### Band gaps computed for crystals that contain potassium

For 8 crystals that contain potassium we compute the band gaps with PBE, using FLEUR MaX-R8.1, and collect the results in the table below. The crystal structures used here come from an earlier relaxation with LDA. The mean atomic mass does not come from the calculations. It follows directly from the formula.

```
crystal              band gap (eV)  mean atomic mass (u)
K2ICl (R-3m)                  4.05                    60
RbKSn2O3 (R-3m)               0.92                    59
K2Se (antifluorite)           2.37                    52
CsKWF6 (F-43m)                0.00                    52
RbKCl2 (P4/mmm)               5.38                    49
K4CdP2 (R-3m)                 1.04                    47
K3N (P6_3/mmc)                0.00                    33
KF (rock salt)                6.79                    29
```

In this table the band gap and the mean atomic mass show no clear relation.